# The minimum direct gap and electron affinity of films with (110) faces

This section turns to 8 films with (110) faces, whose minimum direct gap and electron affinity were computed with HSEsol as implemented in VASP and are listed in the table that follows. Before these calculations were carried out, the crystal structures had been relaxed with a different method, PBE.

```
crystal       crystal structure    film  minimum direct gap (eV)  electron affinity (eV)
HgTe(110)           zinc blende   9.4 Å                    1.137                   4.346
CdSe(110)           zinc blende   8.8 Å                    2.155                   4.221
InSb(110)           zinc blende  18.8 Å                    0.734                   4.210
InN(110)            zinc blende   3.6 Å                    2.019                   4.184
LiGaTe2(110)              I-42d   9.1 Å                    2.683                   3.655
ZnTe(110)           zinc blende   8.7 Å                    2.537                   3.302
MgO(110)              rock salt  13.5 Å                    3.497                   2.323
CsH(110)              CsCl type   8.2 Å                    3.338                   0.758
```

As a rough tendency, rather than a strict rule, the minimum direct gap is smaller for those crystals whose electron affinity is larger. HgTe(110) runs against this tendency: its electron affinity of 4.346 eV is larger than that of InSb(110) (4.210 eV), yet its minimum direct gap, 1.137 eV, is larger than the 0.734 eV found for InSb(110).

Of all the crystals listed, HgTe(110) shows the largest electron affinity (4.346 eV), while the smallest electron affinity belongs to CsH(110) (0.758 eV). A close match in electron affinity does not guarantee a similar minimum direct gap: InSb(110) and InN(110), with 4.210 eV and 4.184 eV, have a minimum direct gap of 0.734 eV and 2.019 eV respectively.